## Computed values of mean nearest-neighbour distance, density of states near the Fermi level and density for crystals that contain mercury

Calculations with PBE+D3(BJ) in the unnamed plane-wave code were carried out for 9 crystals that contain mercury, and the resulting mean nearest-neighbour distance, density of states near the Fermi level and density are tabulated below.

| crystal | structure | mean nearest-neighbour distance (Å) | DOS within 0.2 eV of the Fermi level (states/eV per atom) | density (g/cm³) |
|---|---|---|---|---|
| HgSe | NiAs type | 2.88 | 0.3 | 9.8 |
| Mg2CuHgO4 | R3m | 2.13 | 0.2 | 7.4 |
| Hg2AsBr | R3m | 2.66 | 0.1 | 7.3 |
| CaHgH3F | Amm2 | 2.02 | 0.1 | 5.0 |
| Hg2AsCl | R3m | 2.64 | 0.2 | 7.0 |
| Mg2HgSnO4 | R3m | 2.17 | 0.0 | 6.1 |
| Mg2HgGeO4 | R3m | 2.08 | 0.3 | 6.4 |
| HgPtSb3 | I4mm | 2.85 | 0.5 | 11.0 |
| Hg2AsI | R3m | 2.69 | 0.1 | 7.4 |

A tendency can be seen in the table: where the mean nearest-neighbour distance is larger, the density is usually higher too. Exceptions do occur. For Hg2AsCl, a mean nearest-neighbour distance of 2.64 Å is found together with a density of 7.0 g/cm³, and for Mg2CuHgO4, a mean nearest-neighbour distance of 2.13 Å together with a density of 7.4 g/cm³. Thus Hg2AsCl has the larger mean nearest-neighbour distance, but its density is lower.

The calculations do not decide whether all the crystals can be made, and some of them have not been made at all.